The electron affinity and ionisation energy in this table belong to 11 sheets that contain sulfur and result from calculations with PBEsol in CP2K 2026.2. The structures come from an earlier relaxation with PBE+D3(BJ), not with the method used here.

| crystal | form | electron affinity (eV) | ionisation energy (eV) |
|---|---|---|---|
| ZrHfS4 | single layer | 5.58 | 6.6 |
| HfSnS4 | 3 layers | 6.46 | 6.6 |
| HfS2 | single layer | 5.32 | 6.5 |
| Hf2TiS6 | single layer | 5.75 | 6.3 |
| PtSnS4 | single layer | 4.99 | 6.2 |
| PtS2 | single layer | 4.37 | 6.2 |
| WMo2S6 | single layer | 4.11 | 5.9 |
| HfSeS | 2 layers | 5.24 | 5.9 |
| W2MoS6 | single layer | 3.85 | 5.7 |
| MoS2 | 3 layers | 4.37 | 5.4 |
| WSeS | 2 layers | 3.38 | 4.4 |

Sort the table by electron affinity, and the ionisation energy mostly increases along with it. HfSeS and PtS2 go against the tendency. The electron affinity of HfSeS is larger (5.24 eV, compared with 4.37 eV), and still its ionisation energy is lower: 5.9 eV compared with 6.2 eV. The electron affinity ranges from 3.38 eV for WSeS up to 6.46 eV for HfSnS4. If you average the electron affinity over the 5 crystals that contain hafnium, you get 5.67 eV. For the remaining crystals you get 4.18 eV.